Mean nearest-neighbour distance, formation energy and density calculated for crystals of space group R3m that contain phosphorus

The following table gives mean nearest-neighbour distance, formation energy and density for 16 crystals of space group R3m that contain phosphorus. The values were obtained with PBEsol, as implemented in VASP 6.6.1. Only the chemical formula is needed for the mean atomic mass, so it is not a result of the calculations.

```
crystal      mean atomic mass (u)  mean nearest-neighbour distance (Å)  formation energy (eV/atom)  density (g/cm³)
B5SbP2N2                     26.6                                1.768                      0.1051            4.259
In4BiSbP2                   106.5                                2.631                     -0.0330            5.796
In8As4P3N                    82.8                                2.455                     -0.0974            5.433
ZnIrP2                       79.9                                2.270                     -0.1006            7.140
Al3Ga2Sb4P                   73.8                                2.565                     -0.1554            4.521
In4As3P                      89.4                                2.602                     -0.1888            5.392
B8AsP3N4                     19.4                                1.688                     -0.2419            3.602
Ga4SbAs2P                    72.7                                2.437                     -0.2460            5.151
GaSiP                        42.9                                2.322                     -0.2482            3.555
Al2In5As5P2                  76.0                                2.534                     -0.2500            4.885
AlIn3As3P                    78.4                                2.527                     -0.2510            4.984
AlB4P5                       22.5                                1.993                     -0.2914            2.869
RbK3ZnP2                     47.2                                2.845                     -0.3687            2.279
Al2Ga2As3P                   56.1                                2.418                     -0.4001            4.208
GaB4P2N3                     21.7                                1.669                     -0.4076            3.875
Al8SbAsP6                    37.4                                2.386                     -0.4353            2.856
```

RbK3ZnP2 shows the largest mean nearest-neighbour distance in the table, 2.845 Å, while GaB4P2N3 shows the smallest, 1.669 Å. In general, the mean atomic mass is higher where the mean nearest-neighbour distance is larger. RbK3ZnP2 and In8As4P3N run against this tendency. The mean nearest-neighbour distance is 2.845 Å for RbK3ZnP2 and 2.455 Å for In8As4P3N, but the mean atomic mass of RbK3ZnP2, 47.2 u, is lower than that of In8As4P3N, 82.8 u. ZnIrP2 and Ga4SbAs2P form another exception. Although Ga4SbAs2P has the larger mean nearest-neighbour distance of the two, at 2.437 Å compared with 2.270 Å, its mean atomic mass of 72.7 u is lower than the 79.9 u of ZnIrP2.